This table holds calculated density, formation energy, effective electron mass and volume per atom for 12 crystals that contain oxygen. The calculations used r2SCAN and were run in VASP 6.6.1.

```
crystal	structure	density (g/cm³)	formation energy (eV/atom)	electron mass (mₑ)	volume per atom (Å³)
Hf2SnPbO6	Amm2	9.14	-2.805	0.351	14.151
Ba3ZrTi2O9	Cmm2	6.03	-3.519	0.695	13.649
BaCaSn2O6	Fm-3m	6.24	-2.421	0.219	13.591
CaCu2O2	I4_1/amd	5.04	-1.563	0.259	13.113
NaYSn2O6	P4/mmm	5.76	-2.263	0.261	12.842
MgSc2HfO6	P-3m1	5.32	-3.480	0.965	12.130
Sc2SiGeO7	Cm	3.79	-3.131	2.162	12.041
MgZn3O4	Pm	4.99	-1.968	0.241	11.840
NaLaGe2O6	I-42m	6.28	-2.373	0.324	10.654
GeSnO4	Pnc2	6.71	-1.818	0.213	10.539
Si3SnO8	Immm	5.16	-2.533	0.362	8.876
Al2O3	R-3c	3.99	-3.375	0.394	8.479
```

The effective electron mass and the formation energy tend to move in opposite directions in this set. CaCu2O2 does not follow this: its effective electron mass is larger than that of BaCaSn2O6 (0.259 mₑ against 0.219 mₑ), yet its formation energy is higher (−1.563 eV/atom against −2.421 eV/atom). Comparing Sc2SiGeO7 with Ba3ZrTi2O9 gives another exception, since for Sc2SiGeO7 a larger effective electron mass (2.162 mₑ against 0.695 mₑ) comes together with a formation energy that is higher (−3.131 eV/atom against −3.519 eV/atom).